# Films with (11-20) faces that contain sulfur: band gap, electron affinity and ionisation energy

Below are the band gap, electron affinity and ionisation energy of 13 films with (11-20) faces that contain sulfur. All values come from HSE06@PBE calculations run in GPAW. Geometries were taken from a prior relaxation with r2SCAN.

| crystal | crystal structure | film | band gap (eV) | electron affinity (eV) | ionisation energy (eV) |
|---|---|---|---|---|---|
| KBiS2(11-20) | R-3m | 8.3 Å | 2.722 | 2.1 | 4.864 |
| CdPbSeS(11-20) | R3m | 4.0 Å | 2.505 | 3.1 | 5.653 |
| CdHgS2(11-20) | R3m | 6.2 Å | 2.145 | 4.2 | 6.339 |
| KYS2(11-20) | R-3m | 4.1 Å | 4.091 | 1.9 | 6.016 |
| La2SO2(11-20) | P-3m1 | 6.0 Å | 3.353 | 1.3 | 4.683 |
| BaNa2S2(11-20) | P-3m1 | 11.4 Å | 3.275 | 1.8 | 5.055 |
| Li2S(11-20) | P6_3/mmc | 7.8 Å | 4.251 | 1.5 | 5.763 |
| MgCdS2(11-20) | P3m1 | 6.1 Å | 3.524 | 3.3 | 6.867 |
| CsLiS(11-20) | P6_3/mmc | 8.5 Å | 3.000 | 1.3 | 4.329 |
| Zn2BeS3(11-20) | P3m1 | 3.7 Å | 4.570 | 2.6 | 7.205 |
| Mg4Se3S(11-20) | P-6m2 | 11.1 Å | 3.093 | 2.8 | 5.938 |
| Zn2TeS(11-20) | R3m | 6.1 Å | 2.689 | 3.4 | 6.098 |
| GaInS3(11-20) | R3c | 6.4 Å | 2.132 | 4.8 | 6.897 |

Where the electron affinity is larger, the ionisation energy is mostly higher too. Compare Zn2TeS(11-20) and Zn2BeS3(11-20): the electron affinity is 3.4 eV for Zn2TeS(11-20) and 2.6 eV for Zn2BeS3(11-20), while the ionisation energy is 6.098 eV and 7.205 eV. So the crystal with the larger electron affinity here has the lower ionisation energy. The same holds for KBiS2(11-20) and Li2S(11-20): although the electron affinity of KBiS2(11-20) is larger, at 2.1 eV against 1.5 eV for Li2S(11-20), the ionisation energy of KBiS2(11-20) is lower, at 4.864 eV against 5.763 eV.